Using UPET at the PET-OMat-S level, we obtain the mean nearest-neighbour distance and formation energy for 14 crystals that contain manganese. The table below summarizes them.

```
crystal,structure,mean nearest-neighbour distance (Å),formation energy (eV/atom)
MnCo,WC type,2.4335,0.0238
MnNi,R-3m,2.4571,0.0559
Mn2S3,R-3c,2.3247,-0.5840
MnAlPd2,I4/mmm,2.6781,-0.5996
MnCr2S4,spinel,2.3963,-0.7141
MnCo3Pt2,P4/mmm,2.5356,-0.0408
MnZnSe2,P3m1,2.5072,-0.5492
MnSn,P4/mmm,2.9411,0.2241
Mn4H5,P-42m,1.7747,0.0351
V3Mn3Sn2,P-6m2,2.5295,-0.0053
Mn2Ni3Ir3,P4mm,2.5592,-0.1208
Ti2MnIr,P4/mmm,2.6060,-0.7064
Mn3CoN,R3m,1.7896,0.0863
Mn2NiSi,I-4m2,2.4918,-0.3397
```

For the formation energy, MnSn marks the upper end of the table at 0.2241 eV/atom, and MnCr2S4 marks the lower end at -0.7141 eV/atom. In this table the mean nearest-neighbour distance and the formation energy show no clear relation. A mean formation energy of 0.0231 eV/atom characterizes the 3 crystals that contain cobalt, compared with -0.3004 eV/atom for the others. The mean nearest-neighbour distance hardly separates MnCo3Pt2 from MnZnSe2 (2.5356 Å against 2.5072 Å), but the formation energy does: -0.0408 eV/atom for MnCo3Pt2, -0.5492 eV/atom for MnZnSe2.